Values of mean nearest-neighbour distance and band gap were calculated for 9 crystals of three elements using LAK in VASP and are tabulated here. No calculation is needed for the mean atomic mass, which is fixed by the formula.

| crystal | mean nearest-neighbour distance (Å) | mean atomic mass (u) | band gap (eV) |
|---|---|---|---|
| NaLiS (half-Heusler) | 2.6638 | 21 | 4.20 |
| Mg3ZnO4 (P4/mmm) | 2.1010 | 25 | 3.52 |
| SrLi4P2 (R-3m) | 2.6073 | 25 | 1.69 |
| Ca2NCl (R-3m) | 2.5774 | 32 | 2.85 |
| Sc2AsSe (R-3m) | 2.7393 | 61 | 0.00 |
| NaYbS2 (R-3m) | 2.7584 | 65 | 3.07 |
| ScRuGe (P-62m) | 2.6275 | 73 | 0.00 |
| Ni3HgC (Pm-3m) | 2.1197 | 78 | 0.00 |
| In4As3P (Cm) | 2.6436 | 89 | 0.50 |

Knowing the mean nearest-neighbour distance of a crystal here says little about its mean atomic mass. Despite a similar mean nearest-neighbour distance of 2.6073 Å for SrLi4P2 and 2.6275 Å for ScRuGe, the two differ in mean atomic mass: 25 u against 73 u.